### Calculated minimum direct gap and surface energy of films with (11-20) faces

Calculated values of minimum direct gap and surface energy are given for 10 films with (11-20) faces. All calculations were carried out in CP2K at the rev-vdW-DF2 level.

| crystal | crystal structure | film | minimum direct gap (eV) | surface energy (J/m²) |
|---|---|---|---|---|
| ZnCdTe2(11-20) | P3m1 | 8.8 Å | 1.721 | 0.3 |
| AlGaAsN(11-20) | P3m1 | 3.6 Å | 2.149 | 0.3 |
| GeSnTeSe(11-20) | R3m | 4.2 Å | 1.159 | 0.3 |
| InBSbN(11-20) | P3m1 | 3.6 Å | 0.473 | 0.4 |
| CdHgS2(11-20) | P3m1 | 8.3 Å | 1.268 | 0.4 |
| Pb2SeS(11-20) | R-3m | 8.6 Å | 1.285 | 0.4 |
| CdZnS2(11-20) | P3m1 | 5.9 Å | 2.101 | 0.5 |
| PdTeSe(11-20) | P3m1 | 3.9 Å | 0.686 | 0.7 |
| LaYO3(11-20) | P3m1 | 7.6 Å | 2.848 | 1.3 |
| Al2CS(11-20) | R-3m | 6.4 Å | 0.622 | 1.7 |

No tendency linking the surface energy to the minimum direct gap could be identified from these data. The minimum direct gaps range from 0.473 eV for InBSbN(11-20) to 2.848 eV for LaYO3(11-20).